Using GPAW and r2SCAN, we calculated the band gaps for 7 crystals of space group P3_221, and the table shows the results. Before these calculations, the structures had been relaxed with PBEsol. The average atomic mass comes from the chemical formula rather than from the calculations.

```
crystal  band gap (eV)  mean atomic mass (u)
SnO2              2.32                 50.24
GeS2              2.10                 45.58
SiS2              2.68                 30.74
TiO2              3.93                 26.62
SiO2              6.55                 20.03
AlNO4             6.37                 17.50
CO2               6.99                 14.67
```

CO2 has the largest band gap in the table, at 6.99 eV, and GeS2 the smallest, at 2.10 eV. The mean atomic mass generally moves against the band gap. Crystals with a larger band gap mostly show a lower mean atomic mass, even if not all of them do. Not every crystal fits. SnO2 has a band gap of 2.32 eV and GeS2 one of 2.10 eV, so the band gap of SnO2 is larger. Yet the mean atomic mass of SnO2 is higher: 50.24 u against 45.58 u.